## Crystals that contain silver compared by volume per atom and Fermi velocity

Below are PBE+D3(BJ) values of volume per atom and Fermi velocity for 14 crystals that contain silver, obtained with CP2K.

```
crystal    structure  volume per atom (Å³)  mean Fermi velocity (×10⁵ m/s)
ZnAg       CsCl type                15.311                           14.31
InAgAu2        F-43m                18.114                           13.19
MgZn2Ag      Heusler                16.099                           13.07
InAg3     Cu3Au type                18.014                           12.24
InAgAu2        P-6m2                21.483                           10.28
AgAu2Bi        F-43m                20.161                           10.06
AgAu2Sn        F-43m                18.909                            9.34
Ag2Bi         P6/mmm                21.903                            8.93
Ag2P          P6/mmm                17.155                            7.71
AgSe     zinc blende                25.633                            5.02
AgS2N           Imm2                17.534                            4.85
AgSe2N          Imm2                19.540                            4.75
Na2AgN        P4/mmm                23.109                            2.28
AgF2        fluorite                13.260                            1.00
```

The Fermi velocity appears unrelated to the volume per atom within this set. The 3 crystals that contain nitrogen have a mean Fermi velocity of 3.96 ×10⁵ m/s, against 9.56 ×10⁵ m/s for the rest.